Below are band gaps for 6 crystals of space group Cmmm that contain oxygen. The values come from HSE03 calculations run in VASP. All crystals were relaxed with r2SCAN first. The mean atomic mass is not a calculated result. It follows from the formula.

| crystal | mean atomic mass (u) | band gap (eV) |
|---|---|---|
| TaBiO4 | 75.7 | 2.6 |
| TiSiO4 | 23.3 | 2.3 |
| NaLiTa2O6 | 48.8 | 3.5 |
| BiSbO4 | 65.8 | 1.8 |
| Ta2O5 | 63.1 | 3.3 |
| NbBiO4 | 61.0 | 2.2 |

The band gap ranges from 1.8 eV for BiSbO4 to 3.5 eV for NaLiTa2O6. Here the band gap varies without a clear connection to the mean atomic mass. Mean band gap: 3.1 eV for the 3 crystals that contain tantalum, 2.1 eV for the others.